Notes on mean nearest-neighbour distance and band gap in crystals of space group Cm that contain bismuth

Below are 9 crystals of space group Cm that contain bismuth with their mean nearest-neighbour distance and band gap. All values were calculated in VASP at the r2SCAN level.

| crystal | mean nearest-neighbour distance (Å) | band gap (eV) |
|---|---|---|
| AlBiO3 | 1.91 | 2.57 |
| InBiO3 | 2.09 | 2.84 |
| Ge2Bi2S5 | 2.51 | 0.73 |
| Ni3Sn2Bi2 | 2.64 | 0.00 |
| Cu5AuSn4Bi2 | 2.64 | 0.00 |
| Ge2Bi2Se5 | 2.65 | 0.48 |
| AlGa5Bi6 | 2.75 | 0.00 |
| Ge2Bi2Te5 | 2.85 | 0.26 |
| TaNbBi2 | 2.87 | 0.00 |

The band gap broadly runs against the mean nearest-neighbour distance: a larger mean nearest-neighbour distance usually comes with a smaller band gap. Against the trend, Ge2Bi2Te5 has a band gap of 0.26 eV, larger than the 0.00 eV of Ni3Sn2Bi2, even though its mean nearest-neighbour distance of 2.85 Å is larger than the 2.64 Å of Ni3Sn2Bi2. The band gap goes down steadily as one element is swapped for the next down its group (Ge2Bi2S5 0.73 eV, Ge2Bi2Se5 0.48 eV, Ge2Bi2Te5 0.26 eV).